The table below lists the band gap and density of 10 crystals of space group Fd-3m. All values were calculated with LDA in Quantum ESPRESSO.

```
crystal  band gap (eV)  density (g/cm³)
TiO2               3.4              1.9
RbMo2O6            0.0              4.7
NaLi3S2            3.2              1.9
NaAu3S2            0.2              9.8
NaTaO3             2.6              6.1
GeO2               3.0              2.8
SnO2               1.7              3.0
SiO2               5.3              2.0
TiW                0.0             12.6
CO2                4.0              2.4
```

The band gap and the density tend to move in opposite directions here: a larger band gap usually comes with a lower density. Compare CO2 with NaLi3S2. Although CO2 has the larger band gap (4.0 eV versus 3.2 eV), its density of 2.4 g/cm³ is higher than the 1.9 g/cm³ of NaLi3S2. Of the crystals in the table, 7 contain oxygen. Their mean density is 3.3 g/cm³, while the others average 8.1 g/cm³. With LDA, calculated volumes are usually a little smaller than measured, and the densities correspondingly a little too high.